Crystals with the rock-salt structure: shear modulus, heat capacity at 300 K and transverse speed of sound

Calculations with PBEsol in VASP gave the shear modulus, heat capacity at 300 K and transverse speed of sound shown here. The table contains 12 crystals with the rock-salt structure. The mean atomic mass follows directly from the formula of each crystal.

```
crystal  shear modulus (GPa)  isobaric heat capacity at 300 K (J/(K·mol of atoms))  transverse speed of sound (km/s)  mean atomic mass (u)
CsI                        4                                                    26                             1.071                 129.9
CsBr                       6                                                    26                             1.225                 106.4
RbCl                       8                                                    26                             1.716                  60.5
NaF                       32                                                    24                             3.386                  21.0
LaAs                      42                                                    24                             2.607                 106.9
YAs                       54                                                    24                             3.073                  81.9
TiB                       84                                                    19                             4.411                  29.3
ZrB                       87                                                    21                             3.838                  51.0
HfB                       92                                                    21                             2.841                  94.7
MgO                      128                                                    19                             5.963                  20.2
GaN                      154                                                    21                             4.560                  41.9
ScN                      166                                                    19                             6.156                  29.5
```

The transverse speed of sound ranges from 1.071 km/s for CsI to 6.156 km/s for ScN. Crystals with a higher transverse speed of sound mostly have a lower heat capacity at 300 K. This is a tendency, and exceptions occur. NaF and HfB go against this tendency. NaF has the higher transverse speed of sound of the two (3.386 km/s against 2.841 km/s). Yet its heat capacity at 300 K is higher (24 J/(K·mol of atoms) against 21 J/(K·mol of atoms)). Consider the series TiB 4.411 km/s, ZrB 3.838 km/s, HfB 2.841 km/s. One element moves down its group, and the transverse speed of sound falls at every step.